### Volume per atom and Young's modulus calculated for crystals of space group R3m that contain selenium

Below are the calculated volume per atom and Young's modulus of 16 crystals of space group R3m that contain selenium. All values come from PET-MAD-S 1.6+D3(BJ) calculations in UPET 0.3.1.

| crystal | volume per atom (Å³) | Young's modulus (GPa) |
|---|---|---|
| Mo2TeSe2S | 20.97 | 67 |
| ZnSe | 22.38 | 76 |
| Zn2TeSe | 25.12 | 68 |
| GaInSeS | 25.21 | 49 |
| Zn5Te3Se2 | 25.67 | 69 |
| InSbSe3 | 25.83 | 38 |
| In2SeS | 27.68 | 42 |
| BiSbSe3 | 27.89 | 52 |
| Bi3SbSe6 | 28.33 | 50 |
| BiSb3Te3Se3 | 30.34 | 46 |
| ZnCd4Te3Se2 | 30.68 | 41 |
| Bi3SbTe3Se3 | 31.14 | 46 |
| Cd2TeSe | 31.43 | 38 |
| MgCd4Te3Se2 | 31.66 | 36 |
| Hg2TeSe | 32.05 | 32 |
| Bi2Sb2Te5Se | 32.79 | 42 |

Among these crystals, the volume per atom is largest for Bi2Sb2Te5Se, at 32.79 Å³, and smallest for Mo2TeSe2S, at 20.97 Å³. The Young's modulus and the volume per atom tend to run in opposite directions: a higher Young's modulus usually comes with a smaller volume per atom. The tendency fails for Bi3SbTe3Se3 and InSbSe3. Although Bi3SbTe3Se3 has the higher Young's modulus, 46 GPa against 38 GPa, its volume per atom of 31.14 Å³ is larger than the 25.83 Å³ of InSbSe3. Along Zn2TeSe 25.12 Å³, Cd2TeSe 31.43 Å³, Hg2TeSe 32.05 Å³, where a single element moves down its group, the volume per atom grows at each step.